**Table of mean nearest-neighbour distance and surface energy for films with (010) faces that contain ruthenium**

Here I collect 9 films with (010) faces that contain ruthenium and give their mean nearest-neighbour distance and surface energy, each calculated with MACE-MPA-0 using MACE.

```
crystal	crystal structure	film	mean nearest-neighbour distance (Å)	surface energy (J/m²)
CuRuBC(010)	Amm2	3.5 Å	1.887	1.38
LuRuB4(010)	Pbam	11.4 Å	1.946	2.65
NiPtRu2(010)	Cm	8.0 Å	2.549	2.44
CoNiRu(010)	P2_1/m	6.4 Å	2.452	2.52
Al6NiPt2Ru3(010)	Cmmm	19.2 Å	2.557	1.64
Zr3Ru2MoSi3(010)	Amm2	11.8 Å	2.569	2.32
NiCuRu(010)	Imm2	9.0 Å	2.528	2.05
TiRuO4(010)	Cmmm	6.6 Å	1.900	0.34
Al3CoRhRu(010)	Amm2	8.3 Å	2.523	2.20
```

The surface energy and the mean nearest-neighbour distance do not appear to be related in any clear way here. I find the largest mean nearest-neighbour distance for Zr3Ru2MoSi3(010), 2.569 Å, and the smallest for CuRuBC(010), 1.887 Å.